## Calculated basal-plane Drude plasma energy, basal-plane product of resistivity and mean free path and maximum zone-centre phonon frequency without LO shift of crystals that contain tantalum

The table lists the basal-plane Drude plasma energy, basal-plane product of resistivity and mean free path and maximum zone-centre phonon frequency without LO shift of 10 crystals that contain tantalum, calculated with PBEsol in the unnamed code. Mean atomic masses are derived from the formulas, not from the calculations.

| crystal | structure | basal-plane Drude plasma energy (eV) | basal-plane product of resistivity and mean free path (×10⁻¹⁶ Ω m²) | mean atomic mass (u) | max. phonon at Γ, no LO shift (cm⁻¹) |
|---|---|---|---|---|---|
| TaVSi2 | P-6m2 | 3.138 | 17.76 | 72.02 | 501.8 |
| HfTaN2 | P-6m2 | 3.694 | 19.11 | 96.86 | 659.0 |
| TiTa2Al | P4/mmm | 4.310 | 8.93 | 109.19 | 299.1 |
| TaAl3Ni2 | P4/mmm | 4.720 | 13.05 | 63.21 | 358.2 |
| TaMoN | P4/nmm | 4.796 | 9.12 | 96.97 | 601.9 |
| TaAlC2 | R-3m | 5.093 | 15.28 | 57.99 | 745.0 |
| TaAl2Rh | P4/mmm | 5.747 | 9.71 | 84.46 | 361.7 |
| TaNbRu2 | P4/mmm | 5.866 | 7.77 | 119.00 | 205.1 |
| TaNbVC3 | I4mm | 6.571 | 6.84 | 60.14 | 750.7 |
| TaNbN2 | P4/mmm | 10.432 | 4.63 | 75.47 | 493.3 |

Of the crystals listed, TaNbN2 has the highest basal-plane Drude plasma energy (10.432 eV) and TaVSi2 the lowest (3.138 eV). Crystals with a larger basal-plane product of resistivity and mean free path tend to have a lower basal-plane Drude plasma energy. An exception is TaAlC2: its basal-plane product of resistivity and mean free path is larger than that of TiTa2Al (15.28 ×10⁻¹⁶ Ω m² against 8.93 ×10⁻¹⁶ Ω m²), yet its basal-plane Drude plasma energy is higher (5.093 eV against 4.310 eV). Mean basal-plane Drude plasma energy: 7.623 eV for the 3 crystals that contain niobium, 4.500 eV for the rest.